## Crystals that contain gold: shear modulus and volume per atom

The following table collects shear modulus and volume per atom for 7 crystals that contain gold. These are calculated values, obtained with PBE using GPAW.

| crystal | structure | shear modulus (GPa) | volume per atom (Å³) |
|---|---|---|---|
| AgAu | R-3m | 25.22 | 17.970 |
| Cu6AuPt | Fm-3m | 57.67 | 13.323 |
| AgAu | WC type | 26.43 | 18.036 |
| Al5AuS8 | F-43m | 33.86 | 18.846 |
| InAu | rock salt | 9.11 | 23.713 |
| CsRbAu2 | Heusler | 6.09 | 39.672 |
| AuPd | CsCl type | 30.92 | 16.819 |

Among the crystals in the table, CsRbAu2 has the largest volume per atom (39.672 Å³), and Cu6AuPt has the smallest volume per atom (13.323 Å³). If we compare the volume per atom with the shear modulus, we see a general tendency for a larger volume per atom to come with a lower shear modulus. We should not read too much into this tendency. For Al5AuS8 the volume per atom is 18.846 Å³ and for AgAu (R-3m) it is 17.970 Å³, so Al5AuS8 has the larger volume per atom. Its shear modulus, however, is higher, at 33.86 GPa against 25.22 GPa.